### Point defects in crystals that contain selenium, change in volume per atom and maximum gap near the Fermi level

The data set covers 8 point defects in crystals that contain selenium. For each of them the table gives the change in volume per atom and maximum gap near the Fermi level, calculated with PBE+D3(BJ) in VASP.

| crystal | crystal structure | defect | change in volume (%) | max. gap near the Fermi level (eV) |
|---|---|---|---|---|
| Sn4SeS7 | Pm | 14.3% P | -5.184 | 0.316 |
| Se | P3_221 | 3.7% Te | 1.466 | 0.324 |
| Sn2SeS3 | P3m1 | 12.5% Al | -1.910 | 0.364 |
| MoSe2 | P6_3/mmc | As-doped, cell of 24 atoms | -1.210 | 0.420 |
| WMo2Se6 | Cm | As-doped, cell of 27 atoms | -1.246 | 0.646 |
| WSeS | R3m | Cl-doped, cell of 36 atoms | -0.044 | 0.773 |
| Sb4Se3S3 | Pm | Cl-doped, cell of 40 atoms | 0.332 | 0.845 |
| SbSeI | Pnma | 25% Te | -2.189 | 0.994 |

In this table I see no clear relation between the change in volume per atom and the maximum gap near the Fermi level.